# Table of densities of states near the Fermi level for crystals that contain lead

This table contains calculated densities of states near the Fermi level for 17 crystals that contain lead. Method: LDA. Code: VASP 6.6.1. Crystal structures were relaxed beforehand with PBEsol. Mean atomic mass: computed from the formula, independent of the calculations.

| crystal | structure | DOS within 0.2 eV of the Fermi level (states/eV per atom) | mean atomic mass (u) |
|---|---|---|---|
| SnPbTeO2 | I4mm | 0.30 | 97 |
| Sr2FePbO6 | I4/m | 0.44 | 53 |
| MoSnPbC | Pmm2 | 0.59 | 108 |
| Si2SnPbC2 | P3m1 | 0.32 | 68 |
| Li2CdSnPb2 | R3m | 0.33 | 110 |
| ZrPb | Pnma | 0.34 | 149 |
| Zr2FePbO6 | P4/mmm | 0.52 | 54 |
| SnPbSeO2 | I4mm | 0.41 | 87 |
| TiNbPb2O6 | P4/mmm | 0.24 | 65 |
| Si3Ge2PbC2 | P3m1 | 0.22 | 58 |
| ZnPbTeSe | Fmmm | 0.35 | 120 |
| Fe3Co3Pb2C2 | P-4m2 | 0.91 | 78 |
| NaInPtPb | F-43m | 0.35 | 135 |
| GeSn2Pb5 | Pmm2 | 0.22 | 168 |
| Au4SiPbSb2P2 | Amm2 | 0.34 | 133 |
| CaNb2PbO6 | P4/mmm | 0.33 | 53 |
| Au4SiPbAs2P2 | Amm2 | 0.36 | 123 |

Sorting by density of states near the Fermi level does not bring the values of mean atomic mass into any recognizable order. The 3 crystals that contain iron have a mean density of states near the Fermi level of 0.62 states/eV per atom, the remaining ones 0.34 states/eV per atom.